The table below lists the density of states near the Fermi level and outward shift of the neighbours of 11 hafnium vacancies, and every value in it was calculated with PBEsol in Quantum ESPRESSO.

| crystal | crystal structure | defect | DOS within 0.4 eV of the Fermi level (states/eV per atom) | mean outward shift of neighbours (Å) |
|---|---|---|---|---|
| HfTiVN3 | P3m1 | Hf vacancy, cell of 23 atoms | 0.4 | 0.03 |
| Hf2Ta3C5 | C2/m | Hf vacancy, cell of 29 atoms | 0.2 | 0.06 |
| HfTiCN | R3m | Hf vacancy, cell of 27 atoms | 0.2 | 0.08 |
| ZrHf9 | P-6m2 | Hf vacancy (site 5 of 5), cell of 39 atoms | 0.9 | -0.03 |
| HfTiN2 | P4/mmm | Hf vacancy, cell of 31 atoms | 0.4 | 0.02 |
| Zr2HfCN2 | P3m1 | Hf vacancy, cell of 23 atoms | 0.2 | 0.11 |
| ZrHf2TiSi4 | Pm | Hf vacancy (site 1 of 2), cell of 31 atoms | 0.4 | -0.07 |
| Hf3TiC2N2 | R3m | Hf vacancy (site 3 of 3), cell of 31 atoms | 0.2 | 0.08 |
| Hf4Al3 | P6/mmm | Hf vacancy (15-fold site), cell of 27 atoms | 0.6 | 0.02 |
| Zr2Hf3N5 | Immm | Hf vacancy (site 1 of 2), cell of 29 atoms | 0.3 | 0.09 |
| ZrHfCN | R3m | Hf vacancy, cell of 27 atoms | 0.2 | 0.13 |

Reading down the column, we find that the outward shift of the neighbours is largest for the Hf vacancy in ZrHfCN, at 0.13 Å, and smallest for the Hf vacancy in ZrHf2TiSi4, at -0.07 Å. There is a clear inverse trend between the outward shift of the neighbours and the density of states near the Fermi level. On the whole, the crystals with a larger outward shift of the neighbours show a lower density of states near the Fermi level. We should not expect the rule to hold for every pair. For the Hf vacancy in Zr2Hf3N5 and the Hf vacancy in Hf2Ta3C5, the outward shift of the neighbours values are 0.09 Å and 0.06 Å, so the Hf vacancy in Zr2Hf3N5 has the larger one, but the density of states near the Fermi level values are 0.3 states/eV per atom and 0.2 states/eV per atom, and the density of states near the Fermi level of the Hf vacancy in Zr2Hf3N5 is higher.